**Calculation of ionisation energy and band gap for films with (110) faces**

Below, 9 films with (110) faces are listed together with their ionisation energy and band gap, which were obtained from LAK calculations in VASP 6.6.1. Relaxation of the crystal structures was carried out earlier with r2SCAN.

```
crystal	crystal structure	film	ionisation energy (eV)	band gap (eV)
HfSnO4(110)	I4_1md	4.8 Å	8.166	3.0
TiO2(110)	I4_1/amd	6.7 Å	6.880	2.7
SnSeS(110)	Imma	5.3 Å	5.976	1.5
HgS(110)	zinc blende	10.4 Å	5.848	0.9
BAs(110)	zinc blende	6.8 Å	5.567	0.9
BeSiAs2(110)	I-42d	7.5 Å	5.538	0.9
SnPbTe2(110)	P4/mmm	9.5 Å	3.992	0.4
Ca2AuBi(110)	Heusler	10.6 Å	3.379	0.2
Li4HN(110)	I4_1/a	3.4 Å	2.861	1.3
```

- A tendency is seen for the band gap to rise with the ionisation energy: a higher ionisation energy mostly goes with a larger band gap.
- One exception is given by HgS(110), whose ionisation energy (5.848 eV) is higher than that of Li4HN(110) (2.861 eV) while its band gap (0.9 eV) is smaller than that of Li4HN(110) (1.3 eV).
- The ionisation energy ranges from 2.861 eV for Li4HN(110) to 8.166 eV for HfSnO4(110).